# Computed values of mean nearest-neighbour distance, density and minimum direct gap for crystals of four elements

For 17 crystals of four elements, the mean nearest-neighbour distance, density and minimum direct gap were computed at the rev-vdW-DF2 level with VASP. The results are collected in the table.

\begin{tabular}{lrrr}
\hline
crystal & mean nearest-neighbour distance (Å) & density (g/cm³) & minimum direct gap (eV) \\
\hline
Na2CdCl2F2 (P4/mmm) & 2.490 & 2.628 & 3.7 \\
Al2InTlBr8 (P-1) & 2.635 & 4.724 & 2.2 \\
MgZn2SnO4 (Cm) & 2.027 & 5.596 & 1.7 \\
Zn5Sn3TeSe7 (Pm) & 2.508 & 5.119 & 1.4 \\
GaB4As2N3 (Cm) & 1.602 & 3.754 & 1.4 \\
W4TeSe4S3 (Cm) & 2.487 & 8.685 & 1.2 \\
TaPb2SbO6 (Pmm2) & 2.068 & 8.299 & 1.1 \\
GeSnPI (Pmn2\_1) & 2.649 & 5.230 & 1.0 \\
MgPb5Se2S4 (Amm2) & 2.721 & 7.156 & 0.9 \\
W2Mo2Se7S (P3m1) & 2.522 & 7.839 & 0.8 \\
AlGe2SbS5 (P3m1) & 2.587 & 4.086 & 0.7 \\
CaGeCS (Pmm2) & 2.196 & 3.294 & 0.7 \\
Y2GeSb2Te7 (P3m1) & 3.008 & 5.996 & 0.6 \\
Ge3TeSeS (P3m1) & 2.699 & 5.354 & 0.5 \\
GePbSeS (Pmn2\_1) & 2.732 & 6.500 & 0.5 \\
GeSnSb8S14 (P2/m) & 2.707 & 4.675 & 0.3 \\
Sn3Pb5TeSe7 (Pm) & 2.986 & 7.339 & 0.2 \\
\hline
\end{tabular}

The minimum direct gap is mostly smaller where the mean nearest-neighbour distance is larger. This tendency is not followed by Al2InTlBr8 and CaGeCS. Although Al2InTlBr8 has the larger mean nearest-neighbour distance (2.635 Å against 2.196 Å), its minimum direct gap is larger (2.2 eV against 0.7 eV). The minimum direct gap is 3.7 eV for Na2CdCl2F2 and 1.2 eV for W4TeSe4S3, a clear difference, even though the mean nearest-neighbour distance is almost the same (2.490 Å and 2.487 Å).